The table lists the minimum direct gaps of 8 crystals that contain antimony, calculated with PBE in VASP 6.6.1. Structure relaxation was done separately, with PBEsol, before these runs. The mean atomic mass is not a calculated result. It follows directly from the formula.

| crystal | minimum direct gap (eV) | mean atomic mass (u) |
|---|---|---|
| LaSbO4 (Pbcn) | 3.17 | 54 |
| Sb2O3 (Pccn) | 2.02 | 58 |
| Al3Sb2P (Cmc2_1) | 1.39 | 59 |
| Na3SbSe4 (I-43m) | 0.95 | 63 |
| ScGe2SbTe5 (Cm) | 0.57 | 106 |
| Al2Ga3Sb5 (R3m) | 0.38 | 87 |
| AlGa2Sb2As (Imm2) | 0.24 | 81 |
| NaAg2SbTe4 (I-42m) | 0.23 | 109 |

LaSbO4 has the largest minimum direct gap in the table, 3.17 eV, and NaAg2SbTe4 has the smallest minimum direct gap, 0.23 eV. The minimum direct gap and the mean atomic mass tend to move in opposite directions: a larger minimum direct gap usually comes with a lower mean atomic mass. ScGe2SbTe5 and AlGa2Sb2As run counter to this tendency. The minimum direct gap of ScGe2SbTe5 (0.57 eV) exceeds that of AlGa2Sb2As (0.24 eV), whereas the mean atomic mass of ScGe2SbTe5 (106 u) is higher than that of AlGa2Sb2As (81 u).